### Maximum gap near the Fermi level and maximum atomic spin moment for gallium-doped crystals

We calculated the maximum gap near the Fermi level and maximum atomic spin moment of 8 gallium-doped crystals at the PBEsol level with GPAW 26.7.0. The values are listed in the table below.

| crystal | crystal structure | defect | max. gap near the Fermi level (eV) | max. spin moment of an atom (μB) |
|---|---|---|---|---|
| Cs2SiF6 | Fm-3m | Ga-doped, cell of 36 atoms | 6.92 | 0.1 |
| BeF2 | P6_222 | Ga-doped, cell of 27 atoms | 4.03 | 0.4 |
| ZrGeO4 | I4_1/a | Ga-doped, cell of 24 atoms | 3.77 | 0.1 |
| PbF2 | Immm | Ga-doped, +1.6% biaxial strain in the (110) plane, cell of 24 atoms | 2.25 | 0.3 |
| Cs3ZnBr5 | I4/mcm | Ga-doped, cell of 36 atoms | 2.06 | 0.3 |
| GeAsSe | – | Ga-doped, sheet, cell of 24 atoms | 1.74 | 0.0 |
| CaMgS2 | R-3m | Ga-doped, cell of 28 atoms | 1.47 | 0.3 |
| ZnSe | zinc blende | Ga-doped, cell of 32 atoms | 0.98 | 0.2 |

No clear relation between the maximum atomic spin moment and the maximum gap near the Fermi level is apparent in this table. The mean maximum gap near the Fermi level is 4.40 eV for the 3 crystals that contain fluorine and 2.00 eV for those that do not. Ga-doped Cs2SiF6 shows the largest maximum gap near the Fermi level of all entries, 6.92 eV. At the other end of the range lies Ga-doped ZnSe, with 0.98 eV.